Below are the mean nearest-neighbour distance and electron affinity of 19 films that contain calcium. All values were calculated with PBE in GPAW 26.7.0.

| crystal | crystal structure | film | mean nearest-neighbour distance (Å) | electron affinity (eV) |
|---|---|---|---|---|
| SrCaTe2(001) | – | 13 Å, Ca at the surface | 3.22 | 3.0 |
| Ca2Mg4Sn3(111) | – | 12 Å, Ca at the surface | 2.97 | 1.9 |
| Ca2As(100) | I4/mmm | 4.6 Å | 2.95 | 2.3 |
| CaSe(001) | rock salt | 8.9 Å | 2.94 | 2.5 |
| Sr3Ca6BiSb2P3(110) | – | 9 Å, Sb at the surface | 2.92 | 3.2 |
| Ca2TeSe(11-20) | R-3m | 4.4 Å | 2.85 | 2.5 |
| Cs2CaZnBr6(110) | Fm-3m | 15.7 Å | 2.84 | 3.7 |
| CaCd2P2(11-20) | P-3m1 | 6.5 Å | 2.67 | 4.0 |
| CaAl2GaAs(11-20) | P3m1 | 8.5 Å | 2.66 | 3.6 |
| CaAl2Ge2(11-20) | P-3m1 | 4.2 Å | 2.64 | 3.6 |
| CaZn2As2(11-20) | P-3m1 | 8.4 Å | 2.59 | 3.3 |
| SrCaAl4Si4(11-20) | – | 8 Å, Sr at the surface | 2.59 | 3.1 |
| CaAl2Si2(11-20) | – | 8 Å, Ca at the surface | 2.58 | 3.5 |
| BaCaF4(11-20) | R-3m | 4.2 Å | 2.33 | 1.1 |
| CaF2(010) | Pnma | 7.3 Å | 2.27 | 1.4 |
| CaMgZnO3(001) | – | 9 Å, Ca at the surface | 2.13 | 1.5 |
| CaMgF4(010) | Cmmm | 14.3 Å | 2.07 | 2.5 |
| CaTa2O6(100) | P4_2/mnm | 9.8 Å | 1.97 | 4.6 |
| CaPbB4C4(100) | I422 | 5.4 Å | 1.68 | 3.9 |

The electron affinity does not follow the mean nearest-neighbour distance in any clear way for these crystals.